## Calculated defect formation energy and density of states near the Fermi level for point defects in crystals that contain tellurium

The table below lists the defect formation energy and density of states near the Fermi level of 7 point defects in crystals that contain tellurium, all calculated with rev-vdW-DF2 in Quantum ESPRESSO.

| crystal | crystal structure | defect | defect formation energy (eV) | DOS within 0.4 eV of the Fermi level (states/eV per atom) |
|---|---|---|---|---|
| Pt4TeSe3S4 | Cm | S-on-Se antisite (site 3 of 3), cell of 24 atoms | -0.105 | 0.2 |
| TiMoTe4 | P-6m2 | Li interstitial, cell of 25 atoms | -0.976 | 0.4 |
| NbWTe4 | P-6m2 | Te-on-Nb antisite, cell of 24 atoms | 2.910 | 0.4 |
| TaWTeS3 | P3m1 | W-on-S antisite (site 2 of 3), cell of 24 atoms | 4.367 | 0.4 |
| PtGeSb2Te5 | P3m1 | Sb vacancy (site 2 of 2), cell of 35 atoms | -0.406 | 0.5 |
| PtMoTe4 | P-6m2 | Pt-on-Te antisite (next to 3 Mo), cell of 24 atoms | 2.250 | 0.5 |
| Pd2TeSe3 | Pc | Pd vacancy (next to 4 Se and 2 Te), cell of 23 atoms | 0.721 | 0.6 |

The defect formation energy is highest for the W-on-S antisite in TaWTeS3 (4.367 eV) and lowest for the Li interstitial in TiMoTe4 (-0.976 eV). The density of states near the Fermi level does not follow the defect formation energy in any obvious way in this set. We treat the defects as neutral, and the energies assume atoms are exchanged with the pure elements.